Crystals of space group C222 compared by density, lattice parameter b and volume per atom

The table lists the density, lattice parameter b and volume per atom of 14 crystals of space group C222. All values were calculated with r2SCAN+D3(BJ)-ATM in the unnamed plane-wave code.

```
crystal        density (g/cm³)  b (Å)  volume per atom (Å³)
W2MoSi6                   8.83   7.91                 13.21
TiNbSi3Ge                 5.67   8.65                 14.52
TiSn3O8                   5.64  10.18                 13.04
Ge2CO6                    3.61   8.47                 12.94
Si2CO6                    2.65   8.09                 11.45
HfSn3O8                   6.70  10.36                 13.68
W2MoGe6                  11.13   8.30                 14.91
Zr3HfO8                   5.65  10.63                 14.21
ZrTiSi3Ge                 5.26   8.80                 15.57
ZrTi2NbSi6Ge2             5.46   8.69                 15.04
Ti3SnO8                   4.52   9.89                 11.96
Sn2CO6                    3.92   9.01                 16.26
HfTi3O8                   5.20   9.84                 11.99
Ge2Se6C                   3.94  12.09                 29.52
```

No clear trend connects the lattice parameter b with the volume per atom in this set. The volume per atom ranges from 11.45 Å³ for Si2CO6 to 29.52 Å³ for Ge2Se6C.